Calculations with WC in GPAW gave the density of states near the Fermi level and maximum atomic spin moment shown here. The table contains 13 point defects in crystals that contain cobalt. The structures used here come from an earlier relaxation with PBEsol.

```json
[
  {"crystal": "TiCo2", "crystal structure": "cubic Laves", "defect": "Mo-doped, cell of 24 atoms", "DOS within 0.4 eV of the Fermi level (states/eV per atom)": 1.428, "max. spin moment of an atom (μB)": 0.003},
  {"crystal": "MnCo4Ni3", "crystal structure": "P-4m2", "defect": "25% Fe", "DOS within 0.4 eV of the Fermi level (states/eV per atom)": 1.246, "max. spin moment of an atom (μB)": 2.614},
  {"crystal": "Co", "crystal structure": "fcc", "defect": "Zr-doped, cell of 27 atoms", "DOS within 0.4 eV of the Fermi level (states/eV per atom)": 1.198, "max. spin moment of an atom (μB)": 1.600},
  {"crystal": "Co2B", "crystal structure": "I4/mcm", "defect": "Cl-doped, cell of 24 atoms", "DOS within 0.4 eV of the Fermi level (states/eV per atom)": 1.052, "max. spin moment of an atom (μB)": 0.910},
  {"crystal": "Co3Cu3Pt2", "crystal structure": "P4mm", "defect": "25% Ir", "DOS within 0.4 eV of the Fermi level (states/eV per atom)": 0.918, "max. spin moment of an atom (μB)": 1.739},
  {"crystal": "CoO", "crystal structure": "R-3m", "defect": "Co vacancy, cell of 27 atoms", "DOS within 0.4 eV of the Fermi level (states/eV per atom)": 0.883, "max. spin moment of an atom (μB)": 2.312},
  {"crystal": "Fe3Co2Ni7", "crystal structure": "Pmmm", "defect": "14.3% Au", "DOS within 0.4 eV of the Fermi level (states/eV per atom)": 0.883, "max. spin moment of an atom (μB)": 2.773},
  {"crystal": "TiAlCoPt", "crystal structure": "Pmmm", "defect": "25% Ni", "DOS within 0.4 eV of the Fermi level (states/eV per atom)": 0.862, "max. spin moment of an atom (μB)": 0.652},
  {"crystal": "CoCuO4", "crystal structure": "Cmmm", "defect": "Au-doped, cell of 24 atoms", "DOS within 0.4 eV of the Fermi level (states/eV per atom)": 0.681, "max. spin moment of an atom (μB)": 0.892},
  {"crystal": "LiCoAs", "crystal structure": "P4/nmm", "defect": "25% Ga", "DOS within 0.4 eV of the Fermi level (states/eV per atom)": 0.630, "max. spin moment of an atom (μB)": 0.329},
  {"crystal": "Co3NiSi4", "crystal structure": "P4/mmm", "defect": "16.7% Fe", "DOS within 0.4 eV of the Fermi level (states/eV per atom)": 0.629, "max. spin moment of an atom (μB)": 0.978},
  {"crystal": "AlFeCo2", "crystal structure": "Heusler", "defect": "Ga-doped, cell of 32 atoms", "DOS within 0.4 eV of the Fermi level (states/eV per atom)": 0.453, "max. spin moment of an atom (μB)": 2.645},
  {"crystal": "Al7Co", "crystal structure": "P-6m2", "defect": "Cu-doped, cell of 32 atoms", "DOS within 0.4 eV of the Fermi level (states/eV per atom)": 0.451, "max. spin moment of an atom (μB)": 0.002}
]
```

Among these crystals, the maximum atomic spin moment is largest for Fe3Co2Ni7 with 14.3% Au (2.773 μB). It is smallest for Cu-doped Al7Co (0.002 μB). The maximum atomic spin moment varies without a clear pattern when the crystals are compared by density of states near the Fermi level. Among the crystals, 3 contain nickel. Their mean maximum atomic spin moment is 2.122 μB, against 1.108 μB for the rest.